Crystals of space group P-3m1: elastic constant C44 and elastic constant C12

Below are 14 crystals of space group P-3m1. We calculated their elastic constant C44 and elastic constant C12 with MACE-MPA-0+D3(BJ), using MACE.

| crystal | C44 (GPa) | C12 (GPa) |
|---|---|---|
| LaLuAl2O6 | 124 | 118.02 |
| Li2MgO2 | 97 | 73.66 |
| Mg3ZnSi2O8 | 67 | 97.73 |
| Al2CdSnO6 | 66 | 118.10 |
| HfZnAl2O6 | 53 | 122.17 |
| ZnAl2SnO6 | 52 | 125.75 |
| MgH2O2 | 34 | 54.30 |
| ZnH2O2 | 32 | 71.48 |
| ZrHf4Se10 | 13 | 13.65 |
| ZrHf4Ti3S16 | 8 | 32.63 |
| TiSn3Se8 | 8 | 29.38 |
| Zr3Hf4TiS16 | 8 | 33.35 |
| Zr2SeS3 | 7 | 27.20 |
| Rb2LiFeF6 | 5 | 15.88 |

LaLuAl2O6 has the highest elastic constant C44 in the table, with 124 GPa. Rb2LiFeF6 has the lowest elastic constant C44, with 5 GPa. As a rule, a higher elastic constant C44 comes with a higher elastic constant C12. There may be exceptions.

Not all crystals follow it. Li2MgO2 has a higher elastic constant C44 than ZnAl2SnO6, 97 GPa versus 52 GPa. Its elastic constant C12, however, is lower: 73.66 GPa versus 125.75 GPa. 8 crystals in the table contain oxygen. Their mean elastic constant C44 is 66 GPa. For the others, the mean is 8 GPa.